# Calculated maximum atomic spin moment and work function of films with (001) faces

Listed below are the maximum atomic spin moment and work function of 7 films with (001) faces. All values were obtained from calculations with revPBE in GPAW. The geometries were taken from an earlier relaxation with PBEsol.

```
crystal        crystal structure                     film  max. spin moment of an atom (μB)  work function (eV)
Cd3Fe2O5(001)                  –  12 Å, Fe at the surface                              3.54               3.463
Fe2As(001)                P4/nmm                   11.6 Å                              2.48               3.747
FeB(001)                    Pnma                    5.9 Å                              1.95               4.417
MnFe3B4(001)                   –   8 Å, Mn at the surface                              2.61               4.475
VO2(001)                P4_2/mnm                    7.0 Å                              0.93               4.537
Fe3CoB4(001)                   –   8 Å, Co at the surface                              1.80               4.817
Fe3NiB4(001)                   –   8 Å, Ni at the surface                              1.78               4.869
```

Of the crystals listed, Cd3Fe2O5(001) has the largest maximum atomic spin moment, at 3.54 μB, and VO2(001) the smallest, at 0.93 μB. Crystals with a larger work function mostly have a smaller maximum atomic spin moment. MnFe3B4(001) and Fe2As(001) run against this tendency. Although MnFe3B4(001) has the larger work function (4.475 eV, compared with 3.747 eV for Fe2As(001)), its maximum atomic spin moment of 2.61 μB is larger than the 2.48 μB of Fe2As(001).